**Calculated minimum direct gaps of crystals that contain aluminium**

For 13 crystals that contain aluminium, minimum direct gaps were computed at the GLLB-SC level using GPAW 26.7.0 and are summarized in the table. All structures had been relaxed with PBE prior to these calculations. Mean atomic masses are derived from the formulae and do not result from the calculations.

\begin{tabular}{lrr}
\hline
crystal & minimum direct gap (eV) & mean atomic mass (u) \\
\hline
NaAlO2 (R-3m) & 8.45 & 20.5 \\
Al5GaN6 (P3m1) & 5.23 & 24.1 \\
ScAlN2 (C2/m) & 2.93 & 25.0 \\
GaAlN2 (Pmn2\_1) & 4.39 & 31.2 \\
Al2InN3 (P3m1) & 2.23 & 35.1 \\
Ga3AlN4 (Pm) & 3.62 & 36.5 \\
ScAlGaInN4 (Cm) & 3.27 & 39.1 \\
TaAlO4 (I4\_1md) & 5.12 & 45.3 \\
AlGa5P6 (Cm) & 2.72 & 46.8 \\
AlGa3As2P2 (Pm) & 2.00 & 56.0 \\
AlSb (zinc blende) & 2.45 & 74.4 \\
AlGaAu2S4 (I-4) & 1.16 & 77.4 \\
InAlSb2 (R3m) & 0.73 & 96.3 \\
\hline
\end{tabular}

The minimum direct gap of NaAlO2, 8.45 eV, is the maximum of the set. The minimum, 0.73 eV, belongs to InAlSb2. In most cases the minimum direct gap is smaller where the mean atomic mass is higher. For TaAlO4 and ScAlN2 the trend does not hold: TaAlO4 has the higher mean atomic mass (45.3 u, 25.0 u for ScAlN2), and its minimum direct gap of 5.12 eV is larger than the 2.93 eV of ScAlN2.